Calculated mean nearest-neighbour distance and lattice parameter b of crystals of space group Cm that contain phosphorus

The table covers 8 crystals of space group Cm that contain phosphorus. Its columns give the mean nearest-neighbour distance and lattice parameter b, as calculated with PBEsol+D3(BJ) in SIESTA.

```
crystal      mean nearest-neighbour distance (Å)  b (Å)
AlIn4Sb2P3                                 2.525  4.240
AlIn4BAs5P                                 2.392  4.039
In4BSb2P3                                  2.384  4.020
AlGa6As5P2                                 2.398  3.954
Ga4SbAsP2                                  2.394  3.988
AlGaIn4As5P                                2.510  4.157
GaIn4Sb2P3                                 2.524  4.239
AlIn4SbAs5P                                2.543  4.190
```

The mean nearest-neighbour distance ranges from 2.384 Å for In4BSb2P3 to 2.543 Å for AlIn4SbAs5P. The lattice parameter b and the mean nearest-neighbour distance tend to rise together. A larger lattice parameter b usually goes with a larger mean nearest-neighbour distance. AlIn4BAs5P and AlGa6As5P2 are an exception. AlIn4BAs5P has the larger lattice parameter b (4.039 Å against 3.954 Å). Yet its mean nearest-neighbour distance is smaller, at 2.392 Å against 2.398 Å. These calculations do not tell whether each crystal can be made. Some are known only on paper.